**Substitution energy and gap between filled and empty levels of point defects in crystals that contain lead**

The table lists 7 point defects in crystals that contain lead. For each one it gives the substitution energy and gap between filled and empty levels. All values were calculated with PBE+D3(BJ) in VASP 6.6.1.

| crystal | crystal structure | defect | substitution energy (eV) | gap between filled and empty levels (eV) |
|---|---|---|---|---|
| SnPb2I4Br2 | P3m1 | Cl-doped, cell of 36 atoms | -0.16 | 2.1 |
| SnPb2I6 | P3m1 | Al-doped, cell of 36 atoms | 1.23 | 0.1 |
| TiPb2S6 | P-3m1 | In-doped, cell of 36 atoms | -0.76 | 0.0 |
| PbI2 | P6_3mc | Cu-doped, cell of 24 atoms | 2.40 | 0.2 |
| CdPbTe2 | R3m | In-doped, cell of 28 atoms | 0.09 | 0.0 |
| MnPbI4 | R-3m | Br-doped, cell of 24 atoms | -0.25 | 1.3 |
| CdPbI4 | R-3m | Al-doped, cell of 24 atoms | 1.13 | 0.0 |

Plot gap between filled and empty levels against substitution energy for these crystals. The points show no clear pattern.

The defects are neutral. Their energies are for atoms exchanged with the pure elements.